**Films with (100) faces: electron affinity and minimum direct gap**

This screening covers 12 films with (100) faces. For each crystal, the electron affinity and minimum direct gap were computed at the r2SCAN level using VASP.

```
crystal         crystal structure              film  electron affinity (eV)  minimum direct gap (eV)
ThSO(100)                  P4/nmm             5.9 Å                    2.66                      2.9
Zn2CdSeS2(100)              I-4m2             7.9 Å                    3.80                      2.3
CsCSN(100)                   Pnma             4.0 Å                    1.12                      5.0
SiGe4(100)                   C2/m  11.5 Å, H-capped                    3.44                      1.4
BaH2(100)                    Pnma            16.6 Å                    1.74                      3.5
SrCaTi2O6(100)              I-42m             8.1 Å                    3.56                      2.8
CsRbO2(100)                  Imm2             8.4 Å                    0.54                      1.4
GaAlAs2(100)               Pmn2_1             6.0 Å                    4.85                      0.6
GaB2As3(100)                 Imm2             5.4 Å                    5.32                      0.6
Cd5Se4S(100)                 Immm             3.9 Å                    3.92                      2.0
KAuS(100)                    Cmcm            15.7 Å                    2.10                      2.4
PbSe2(100)                 I4/mcm            12.8 Å                    4.65                      0.7
```

There is an inverse tendency between minimum direct gap and electron affinity. Crystals with a larger minimum direct gap mostly show a smaller electron affinity. Compare SrCaTi2O6(100) with CsRbO2(100). The minimum direct gap is 2.8 eV for SrCaTi2O6(100) and 1.4 eV for CsRbO2(100). The electron affinity, however, is 3.56 eV for SrCaTi2O6(100) and 0.54 eV for CsRbO2(100), so that of SrCaTi2O6(100) is larger. Of the crystals listed, 5 contain sulfur. These have a mean minimum direct gap of 2.9 eV, compared with 1.6 eV for the remainder.